**Point defects in crystals that contain sodium and their maximum shift of a host atom and maximum gap near the Fermi level**

The table lists 10 point defects in crystals that contain sodium. For each crystal it gives the maximum shift of a host atom and maximum gap near the Fermi level. All values were calculated with PBE in VASP.

| crystal | crystal structure | defect | max. shift of a host atom (Å) | max. gap near the Fermi level (eV) |
|---|---|---|---|---|
| Na4BrCl3 | Immm | Br vacancy, −0.75% biaxial strain in the (100) plane, cell of 31 atoms | 0.08 | 3.465 |
| Ba3Na2SrLi2H12 | P-4m2 | Li-on-Na antisite, cell of 40 atoms | 0.17 | 1.836 |
| Na6CdCl8 | Fm-3m | Na interstitial, cell of 31 atoms | 0.27 | 3.194 |
| Na5AgTeO2 | P4/mmm | O vacancy, cell of 35 atoms | 0.16 | 1.109 |
| Na3I2Cl | P-3m1 | Na interstitial, cell of 25 atoms | 0.46 | 3.118 |
| Na2NbSbO6 | R3 | Sb-on-Nb antisite, cell of 40 atoms | 0.08 | 2.747 |
| NaSbO3 | Fd-3m | Sb interstitial, cell of 41 atoms | 2.38 | 1.549 |
| NaBr | R-3m | Na interstitial, +1.5% biaxial strain in the (111) plane, cell of 33 atoms | 0.52 | 3.867 |
| NaS2 | I-42d | Na vacancy (6-fold site), cell of 23 atoms | 0.38 | 1.814 |
| NaLaBiI | P4/mmm | Bi vacancy, cell of 31 atoms | 0.10 | 0.373 |

There is no clear trend of the maximum shift of a host atom with the maximum gap near the Fermi level in this table.